### Mean nearest-neighbour distance and density of states near the Fermi level computed for sheets that contain selenium

For 12 sheets that contain selenium I have put together the mean nearest-neighbour distance and density of states near the Fermi level below. None of these numbers are measured. They come from r2SCAN+D3(BJ) calculations run in VASP 6.6.1.

| crystal | form | mean nearest-neighbour distance (Å) | DOS within 0.2 eV of the Fermi level (states/eV per atom) |
|---|---|---|---|
| GaIn2SeS3 | 2 layers | 2.454 | 0.4 |
| HfPtTeSe3 | single layer | 2.571 | 0.2 |
| Bi3Se4 | single layer | 2.899 | 0.3 |
| TiSnTe2Se2 | single layer | 2.666 | 0.2 |
| TaSeS | single layer | 2.511 | 0.8 |
| NbBSe | single layer | 2.296 | 0.2 |
| Zn3SiSe | 2 layers | 2.435 | 0.2 |
| TiPtTe2Se2 | single layer | 2.568 | 0.3 |
| TiSe2 | parallel, Se over a deeper Se | 2.548 | 0.2 |
| HfSnSe4 | 2 layers | 2.677 | 0.2 |
| GeTeSe | 2 layers | 2.650 | 0.5 |
| TaSe2 | 2 layers | 2.593 | 0.6 |

The mean nearest-neighbour distance ranges from 2.296 Å for NbBSe up to 2.899 Å for Bi3Se4. I could not find any clear connection between the density of states near the Fermi level and the mean nearest-neighbour distance in these crystals.